### Calculated density and maximum zone-centre phonon frequency without LO shift of crystals that contain aluminium

The table lists the density and maximum zone-centre phonon frequency without LO shift of 20 crystals that contain aluminium, calculated with PET-OMat-S in UPET 0.3.1.

| crystal | density (g/cm³) | max. phonon at Γ, no LO shift (cm⁻¹) |
|---|---|---|
| ScZr2Al (Heusler) | 5.01 | 240.8 |
| ZrHfAlNi (F-43m) | 8.43 | 257.0 |
| AlGa2In3Sb6 (C2) | 5.17 | 277.5 |
| AlCuAg (Pmmm) | 6.01 | 310.7 |
| Al6Sn (C2/m) | 3.58 | 324.0 |
| Zr2HfAl3Ni3 (Amm2) | 7.18 | 327.6 |
| Al4Ni2AgIr (P4/mmm) | 8.02 | 341.5 |
| Al4Ga2SbAs5 (P3m1) | 4.17 | 359.1 |
| Al2CoNi (R3m) | 5.55 | 371.3 |
| CaEuAl8 (Cmmm) | 3.19 | 386.7 |
| TiAl8Cu3 (C222) | 3.92 | 386.8 |
| TiTaAl9Mo (Fmm2) | 5.03 | 391.2 |
| AlGaAuP3 (P3m1) | 5.07 | 426.6 |
| AlFe2BiO6 (R3) | 6.44 | 630.4 |
| AlIn2SbN2 (Imm2) | 5.74 | 631.9 |
| ZrNb4AlN6 (P3m1) | 7.34 | 640.9 |
| AlIn7Sb2N6 (Pm) | 5.97 | 660.1 |
| La2AlBO6 (P4/mmm) | 6.61 | 729.7 |
| Al6InN7 (R-3m) | 4.91 | 785.3 |
| Al4GaN5 (R3m) | 3.78 | 820.2 |

Of all entries, ZrHfAlNi has the highest density (8.43 g/cm³). The lowest belongs to CaEuAl8 (3.19 g/cm³). The data give no clear link between the maximum zone-centre phonon frequency without LO shift and the density. Averaged over the 4 crystals that contain nickel, the density is 7.29 g/cm³. Over the remaining crystals it is 5.12 g/cm³. The maximum zone-centre phonon frequency without LO shift of Al6Sn, 324.0 cm⁻¹, is close to that of Zr2HfAl3Ni3, 327.6 cm⁻¹. Their densities differ clearly: 3.58 g/cm³ against 7.18 g/cm³.